## Computed lattice parameter a and density for crystals of space group P2/m that contain oxygen

Calculated lattice parameter a and density for 7 crystals of space group P2/m that contain oxygen follow. Method: rVV10, program: the unnamed code. Atomic masses were taken from the formulas. They are not calculation output.

| crystal | mean atomic mass (u) | a (Å) | density (g/cm³) |
|---|---|---|---|
| TiNb3O8 | 37.9 | 4.87 | 5.33 |
| TiV3O8 | 27.4 | 4.60 | 4.44 |
| MnFeH4O4 | 17.9 | 4.58 | 3.39 |
| TiW3O8 | 60.6 | 4.92 | 8.89 |
| Ti3NbO8 | 30.4 | 4.71 | 4.54 |
| TiTa3O8 | 59.9 | 4.88 | 8.39 |
| FeNiH4O4 | 18.3 | 4.52 | 3.70 |

Crystals with a higher mean atomic mass mostly have a larger lattice parameter a as well. Compare FeNiH4O4 and MnFeH4O4: mean atomic mass is 18.3 u and 17.9 u, lattice parameter a is 4.52 Å and 4.58 Å. So FeNiH4O4 has the higher mean atomic mass but the smaller lattice parameter a. Lattice parameter a is largest for TiW3O8, at 4.92 Å, and smallest for FeNiH4O4, at 4.52 Å.